**Calculated work function and density of states near the Fermi level of films with (10-10) faces**

The following table gives calculated values for the work function and density of states near the Fermi level of 6 films with (10-10) faces. All values come from BLYP calculations performed in SIESTA. The underlying structures are those obtained from an earlier relaxation with PBE.

```
crystal         crystal structure                     film  work function (eV)  DOS within 0.2 eV of the Fermi level (states/eV per atom)
Mo5AsP4(10-10)                  –  14 Å, As at the surface                 4.2                                                      0.516
NbVC2(10-10)                 R-3m                    5.3 Å                 3.7                                                      0.504
Mo5P4C(10-10)                   –   14 Å, C at the surface                 3.7                                                      0.584
CrSe(10-10)             NiAs type                    6.5 Å                 4.2                                                      0.350
MoP(10-10)                      –   14 Å, P at the surface                 4.3                                                      0.524
NbN(10-10)              NiAs type                   10.3 Å                 2.8                                                      0.519
```

- At the upper end of the range of work functions stands MoP(10-10) with 4.3 eV, and at the lower end NbN(10-10) with 2.8 eV.
- Within this set, the work function does not follow the density of states near the Fermi level in any recognizable way.
- For MoP(10-10) the density of states near the Fermi level is 0.524 states/eV per atom and for NbN(10-10) it is 0.519 states/eV per atom, nearly the same value, but the work function is 4.3 eV for the former and 2.8 eV for the latter.
- For the 3 crystals that contain molybdenum, the work function averages 4.1 eV. The other crystals have a mean value of 3.6 eV.